Calculated electron affinity and ionisation energy of films that contain indium

Below are the electron affinity and ionisation energy of 13 films that contain indium. All values come from calculations with LDA in Quantum ESPRESSO. The geometry of each crystal was taken from a previous relaxation with PBE.

<table>
<tr><th>crystal</th><th>crystal structure</th><th>film</th><th>electron affinity (eV)</th><th>ionisation energy (eV)</th></tr>
<tr><td>Na2InCuP2(001)</td><td>–</td><td>7 Å, Na at the surface</td><td>2.50</td><td>2.6</td></tr>
<tr><td>Al5In2N7(0001)</td><td>–</td><td>15 Å, In at the surface</td><td>2.58</td><td>3.0</td></tr>
<tr><td>AlInAsP(11-20)</td><td>P3m1</td><td>10.3 Å</td><td>4.29</td><td>5.3</td></tr>
<tr><td>AlInSbAs(11-20)</td><td>R3m</td><td>8.8 Å</td><td>4.31</td><td>5.1</td></tr>
<tr><td>InAlSb2(11-20)</td><td>R3m</td><td>11.4 Å</td><td>4.32</td><td>4.9</td></tr>
<tr><td>GaIn2Sb3(100)</td><td>I-4m2</td><td>9.2 Å</td><td>4.34</td><td>4.7</td></tr>
<tr><td>AlGaInAs3(11-20)</td><td>P3m1</td><td>10.4 Å</td><td>4.40</td><td>5.2</td></tr>
<tr><td>In3As2P(11-20)</td><td>P3m1</td><td>8.6 Å</td><td>4.40</td><td>5.2</td></tr>
<tr><td>InAs(110)</td><td>–</td><td>9 Å, As at the surface</td><td>4.45</td><td>5.1</td></tr>
<tr><td>InP(110)</td><td>zinc blende</td><td>10.5 Å</td><td>4.47</td><td>5.4</td></tr>
<tr><td>InBP2(11-20)</td><td>R3m</td><td>7.4 Å</td><td>4.67</td><td>5.2</td></tr>
<tr><td>In2PN(11-20)</td><td>P3m1</td><td>7.8 Å</td><td>4.92</td><td>5.5</td></tr>
<tr><td>In2O3(0001)</td><td>R-3c</td><td>9.8 Å</td><td>5.57</td><td>6.8</td></tr>
</table>

No crystal in the table has an electron affinity above that of In2O3(0001), which is 5.57 eV, and none has one below that of Na2InCuP2(001), which is 2.50 eV. On the whole, the ionisation energy and the electron affinity rise together: where the ionisation energy is higher, the electron affinity is mostly larger too. Not every pair follows the tendency. AlInAsP(11-20) has the higher ionisation energy (5.3 eV, compared with 5.1 eV for InAs(110)), yet its electron affinity is smaller (4.29 eV, compared with 4.45 eV).